Table of lattice parameter c, formation energy and volume per atom for crystals of space group I4/mcm that contain gallium

The table lists the lattice parameter c, formation energy and volume per atom of 12 crystals of space group I4/mcm that contain gallium, calculated with PET-MAD-S 1.6 in UPET.

```
crystal   c (Å)  formation energy (eV/atom)  volume per atom (Å³)
Zr2Ga    5.2919                       -0.56                20.576
Ga2Pt    5.4124                       -0.50                16.283
Ga2Pd    5.4577                       -0.40                16.143
Th2Ga    5.6305                       -0.47                27.327
AlGaSe2  6.1967                       -0.67                24.067
NaGaSe2  6.3790                       -1.01                23.067
GaTlSe2  6.4537                       -0.69                26.643
GaCuTe2  6.5942                        0.10                24.116
GaAgTe2  6.6150                       -0.15                26.514
GaTe     6.7569                       -0.26                28.964
LiGaTe2  6.7598                       -0.63                26.890
GaInTe2  6.7855                       -0.37                30.830
```

Of all entries, the volume per atom was largest for GaInTe2 (30.830 Å³) and smallest for Ga2Pd (16.143 Å³). On the whole, the volume per atom rose with the lattice parameter c, though not in every case. GaCuTe2 and Th2Ga went against this. GaCuTe2 had the larger lattice parameter c, 6.5942 Å against 5.6305 Å, but its volume per atom, 24.116 Å³, was smaller than the 27.327 Å³ of Th2Ga. Taken as a group, the 5 crystals that contain tellurium averaged 27.463 Å³ in volume per atom, the remaining ones 22.015 Å³.